The table below lists the mean nearest-neighbour distance, formation energy and density of 9 crystals of space group I4/mcm that contain tin, as I calculated them with r2SCAN in the unnamed plane-wave code.

```
crystal,mean nearest-neighbour distance (Å),formation energy (eV/atom),density (g/cm³)
KSn2Cl5,2.7270,-1.4452,3.33
CsSn2Cl5,2.7482,-1.4791,3.58
Ba3SnO5,2.2959,-2.5346,6.11
SrSnO3,2.1607,-2.4774,6.38
LiRuSn4,2.7994,-0.2284,7.79
CuSn2,2.8360,0.1577,8.00
InRuSn4,2.8948,0.0217,8.23
RuSn2,2.7897,-0.0945,9.57
Th2Sn,3.2590,-0.5194,10.29
```

Where the formation energy is higher, the mean nearest-neighbour distance tends to be larger too. The tendency does not hold for CuSn2 and Th2Sn. The formation energy of CuSn2 is higher (0.1577 eV/atom against −0.5194 eV/atom), but its mean nearest-neighbour distance (2.8360 Å) is smaller than that of Th2Sn (3.2590 Å).